Films that contain tungsten and their work function and density of states near the Fermi level

Each row is one of 8 films that contain tungsten, and the columns give its work function and density of states near the Fermi level as calculated with rev-vdW-DF2 using VASP. The crystal structures were relaxed beforehand with another method, PBEsol.

```
crystal,crystal structure,film,work function (eV),DOS within 0.2 eV of the Fermi level (states/eV per atom)
Cs2WCl6(110),–,"7 Å, Cl at the surface",4.32,1.508
Ti2W3(100),C2/m,12.9 Å,4.57,1.211
TaW3(010),Cmmm,4.5 Å,4.88,1.174
TiRh2W(110),P4/mmm,5.9 Å,4.62,0.975
TaW2(001),Fmmm,6.8 Å,5.07,0.941
TaWMo(001),–,"14 Å, Mo at the surface",4.70,0.631
WN(11-20),WC type,8.5 Å,4.74,0.533
WMoSi4(110),Cmme,7.8 Å,5.02,0.453
```

TaW2(001) has the largest work function, 5.07 eV, and Cs2WCl6(110) the smallest, 4.32 eV. Where the density of states near the Fermi level is higher, the work function is usually smaller. An exception is TaW3(010): its density of states near the Fermi level is higher than that of TaWMo(001) (1.174 states/eV per atom against 0.631 states/eV per atom), yet its work function is larger (4.88 eV against 4.70 eV). The same happens with TaW2(001) and WN(11-20): the density of states near the Fermi level of TaW2(001) is higher (0.941 states/eV per atom against 0.533 states/eV per atom), but its work function of 5.07 eV is larger than the 4.74 eV of WN(11-20).